# Calculated density of states near the Fermi level and mean nearest-neighbour distance for crystals of space group R3

Listed are 7 crystals of space group R3. For each, density of states near the Fermi level and mean nearest-neighbour distance were calculated with LDA, using VASP 6.6.1.

| crystal | DOS within 0.2 eV of the Fermi level (states/eV per atom) | mean nearest-neighbour distance (Å) |
|---|---|---|
| Li2NbOsO6 | 0.580 | 1.94 |
| Co3NiSi4 | 0.378 | 2.29 |
| Ni4Si3Ge | 0.324 | 2.35 |
| Ti4Si3Ge | 0.716 | 2.56 |
| Ni3PtSi4 | 0.371 | 2.35 |
| Ni3RuSi3Ge | 0.346 | 2.36 |
| HfTiPd2O6 | 0.509 | 2.00 |

No clear dependence of mean nearest-neighbour distance on density of states near the Fermi level is apparent in these data. Crystals that contain nickel (4 entries) have a mean density of states near the Fermi level of 0.355 states/eV per atom, the others one of 0.602 states/eV per atom. Density of states near the Fermi level: maximum 0.716 states/eV per atom for Ti4Si3Ge, minimum 0.324 states/eV per atom for Ni4Si3Ge. Some of these crystals exist only on paper. Calculations of this kind cannot show which of them can be made.